Survey of crystals of space group R3m that contain phosphorus with respect to volume per atom, longitudinal speed of sound and Debye temperature

Calculations with PBEsol in VASP were carried out for 8 crystals of space group R3m that contain phosphorus. The table gives the resulting volume per atom, longitudinal speed of sound and Debye temperature.

| crystal | volume per atom (Å³) | longitudinal speed of sound (km/s) | elastic Debye temperature (K) |
|---|---|---|---|
| InBPN | 13.7 | 6.78 | 531 |
| SrPH | 20.0 | 4.74 | 334 |
| Ga3In2As2P3 | 23.2 | 4.98 | 326 |
| Ga4SbAs2P | 23.4 | 4.74 | 311 |
| Al4SbAs2P | 23.8 | 5.75 | 370 |
| In4SbP3 | 27.6 | 4.21 | 241 |
| In4SbAs2P | 29.1 | 3.97 | 228 |
| In2SbP | 29.9 | 3.95 | 227 |

The Debye temperature ranges from 227 K for In2SbP to 531 K for InBPN. In general, the Debye temperature is higher where the longitudinal speed of sound is higher, with some exceptions. One departure from the trend concerns Ga3In2As2P3 and SrPH. With a longitudinal speed of sound of 4.98 km/s, Ga3In2As2P3 lies above SrPH at 4.74 km/s, but its Debye temperature, 326 K, is lower than that of SrPH, 334 K.